Below are 8 crystals that contain iron with their volume per atom, Poisson's ratio and minimum optical phonon frequency. The values come from MACE-MPA-0 calculations in MACE.

```
crystal      structure  volume per atom (Å³)  Poisson's ratio  min. optical phonon at Γ (cm⁻¹)
Fe2NiPd         P4/mmm                 12.74            0.309                           143.72
FeNi2Ir3Si3       P3m1                 14.03            0.410                            37.44
Fe2PtSi          F-43m                 12.87            0.420                           161.92
MnFe4Ni3Pt2         Pm                 12.76            0.304                            77.69
Fe2CoNi9          Cmmm                 11.10            0.289                           115.43
MnFe3Ni8          C2/m                 11.32            0.280                           124.27
Al2Fe6C         P4/mmm                 10.99            0.299                           157.42
FeNi2Pt           Imma                 12.60            0.296                            74.86
```

There is a general tendency for the volume per atom to increase with the Poisson's ratio. Compare Al2Fe6C with MnFe3Ni8: the Poisson's ratio is 0.299 and 0.280 respectively, so Al2Fe6C has the higher Poisson's ratio, yet its volume per atom is smaller (10.99 Å³ against 11.32 Å³). The highest Poisson's ratio belongs to Fe2PtSi (0.420) and the lowest to MnFe3Ni8 (0.280).